Calculated formation energy and band gap for crystals that contain selenium

The table lists formation energy and band gap for 12 crystals that contain selenium, calculated with PBE in GPAW. The mean atomic mass is not a result of the calculations, but follows directly from the chemical formula.

```
crystal,mean atomic mass (u),formation energy (eV/atom),band gap (eV)
ZrHfTi2Se8 (Pm),83,-1.11,0.337
Pt3Bi2Se2 (I2_13),166,-0.31,0.000
PdSeS (P2_13),72,-0.21,0.000
FeNiTeSe (P-6m2),80,-0.07,0.000
NaLiSe2 (P6_3/mmc),47,-0.84,0.197
ZrHf3Se8 (Pmm2),105,-1.04,0.213
Na3InSe2 (Pmmm),57,-0.62,0.000
InSbTe2Se (Pm),114,-0.25,0.000
Mg4Zn4Te7Se (Pm),83,-0.67,1.109
GeSnSeS (Pmm2),76,-0.30,0.000
Sn2PbTe2Se (P2_1/m),130,-0.36,0.147
SiSeS (I2_12_12_1),46,-0.52,2.490
```

There is a general tendency for a larger band gap to go with a lower formation energy. The tendency does not hold for SiSeS and NaLiSe2. Although the band gap of SiSeS is larger (2.490 eV compared with 0.197 eV), its formation energy of −0.52 eV/atom is higher than the −0.84 eV/atom of NaLiSe2. The highest formation energy in the table belongs to FeNiTeSe (−0.07 eV/atom), the lowest to ZrHfTi2Se8 (−1.11 eV/atom).